How films with (001) faces compare in ionisation energy, electron affinity and band gap

What follows are the calculated ionisation energy, electron affinity and band gap of 14 films with (001) faces. The method was HSE06@PBE, and the program was GPAW. These calculations start from structures relaxed with PBEsol.

| crystal | crystal structure | film | ionisation energy (eV) | electron affinity (eV) | band gap (eV) |
|---|---|---|---|---|---|
| AgAsO2(001) | C2 | 12.6 Å | 6.1 | 2.6 | 3.5 |
| LiInO2(001) | I4_1/amd | 4.6 Å | 6.3 | 4.4 | 2.0 |
| CaO(001) | rock salt | 7.2 Å | 5.3 | 1.1 | 4.2 |
| ZrHfO4(001) | P2_1 | 10.5 Å | 5.0 | 1.3 | 3.7 |
| ZnWO4(001) | P2/c | 9.8 Å | 9.1 | 4.3 | 4.7 |
| PbI2(001) | rutile | 4.7 Å | 6.6 | 3.3 | 3.3 |
| NbAlO4(001) | C2/m | 12.3 Å | 8.1 | 2.8 | 5.3 |
| RbCl(001) | rock salt | 16.3 Å | 7.1 | 1.0 | 6.1 |
| SiGe(001) | C2/c | 11.1 Å, H-capped | 5.1 | 3.4 | 1.7 |
| GaN(001) | rock salt | 12.7 Å | 5.4 | 4.2 | 1.2 |
| Ca3In2As4(001) | Pnnm | 8.7 Å | 4.4 | 3.4 | 0.9 |
| Si(001) | C2/m | 4.7 Å, H-capped | 5.7 | 3.1 | 2.6 |
| NaClO3(001) | P2_1/m | 12.4 Å | 7.8 | 1.1 | 6.8 |
| GaAlN2(001) | – | 8 Å, Al at the surface | 5.7 | 2.3 | 3.4 |

Look down the table, and a pattern appears. A larger electron affinity generally goes with a smaller band gap. Compare ZnWO4(001) with Si(001). The electron affinity is 4.3 eV for ZnWO4(001) and 3.1 eV for Si(001). The band gap is 4.7 eV for ZnWO4(001) and 2.6 eV for Si(001). So ZnWO4(001) has the larger electron affinity but the larger band gap. LiInO2(001) has the largest electron affinity in the table. The smallest belongs to RbCl(001).